This table brings together 10 films with (11-20) faces that contain silicon and their electron affinity, minimum direct gap and ionisation energy. The numbers come from PBEsol calculations run in the unnamed code.

| crystal | crystal structure | film | electron affinity (eV) | minimum direct gap (eV) | ionisation energy (eV) |
|---|---|---|---|---|---|
| SiC2(11-20) | P3m1 | 5.9 Å | 4.75 | 0.514 | 5.125 |
| Hg5Si2Ge3S5(11-20) | – | 9 Å, Si at the surface | 4.67 | 0.907 | 5.186 |
| Si4GeC(11-20) | P3m1 | 3.6 Å | 4.40 | 0.752 | 4.983 |
| ZnSiSb2(11-20) | R3m | 4.3 Å | 4.40 | 0.728 | 5.094 |
| Si2GeC(11-20) | P3m1 | 3.4 Å | 4.29 | 0.638 | 4.898 |
| Si3Ge2SnC2(11-20) | P3m1 | 3.6 Å | 4.06 | 0.962 | 4.995 |
| Si3Ge(11-20) | R3m | 11.6 Å, H-capped | 3.71 | 0.825 | 4.533 |
| Si2GeSn(11-20) | R3m | 10.2 Å, H-capped | 3.61 | 0.849 | 4.464 |
| Si(11-20) | P6_3/mmc | 11.5 Å, H-capped | 3.55 | 1.307 | 4.613 |
| SiGe2Sn(11-20) | P3m1 | 6.2 Å, H-capped | 3.21 | 2.013 | 4.991 |

The electron affinity and the minimum direct gap mostly pull in opposite directions here: a larger electron affinity usually comes with a smaller minimum direct gap. Not every crystal fits, though. Hg5Si2Ge3S5(11-20) has a larger electron affinity than Si2GeC(11-20) (4.67 eV against 4.29 eV), yet a larger minimum direct gap (0.907 eV against 0.638 eV). Si3Ge2SnC2(11-20) and Si2GeSn(11-20) also go against the trend: Si3Ge2SnC2(11-20) has the larger electron affinity (4.06 eV against 3.61 eV), yet its minimum direct gap of 0.962 eV is larger than the 0.849 eV of Si2GeSn(11-20).